**Point defects in crystals that contain oxygen: calculated maximum atomic spin moment, distance to the site's neighbours and gap between filled and empty levels**

Calculated maximum atomic spin moment, distance to the site's neighbours and gap between filled and empty levels of 7 point defects in crystals that contain oxygen are collected in the table. All values were obtained with HISS in the unnamed code.

```
crystal   crystal structure                      defect  max. spin moment of an atom (μB)  mean distance to neighbours (Å)  gap between filled and empty levels (eV)
PbO2                   Pa-3   N-doped, cell of 48 atoms                             0.872                           2.1922                                      0.62
GdTaO4                 C2/c   S-doped, cell of 24 atoms                             6.940                           2.3510                                      5.46
TiO2                   Pnma                    6.25% Sb                             0.364                           1.9589                                      1.78
CaWO4                I4_1/a                    12.5% Bi                             0.202                           2.4419                                      0.00
ZnGeO3                 Pnma   P-doped, cell of 40 atoms                             0.390                           2.2728                                      2.46
In2Si2O7               C2/m  Ti-doped, cell of 44 atoms                             0.802                           2.0799                                      3.74
MgAl2O4                Cmcm  Ni-doped, cell of 70 atoms                             0.884                           1.9377                                      3.53
```

Crystals with a larger maximum atomic spin moment tend to have a larger gap between filled and empty levels as well. N-doped PbO2 departs from this trend. Its maximum atomic spin moment is larger than that of P-doped ZnGeO3 (0.872 μB against 0.390 μB), yet its gap between filled and empty levels is smaller (0.62 eV against 2.46 eV). The gap between filled and empty levels spans from 0.00 eV for CaWO4 with 12.5% Bi to 5.46 eV for S-doped GdTaO4.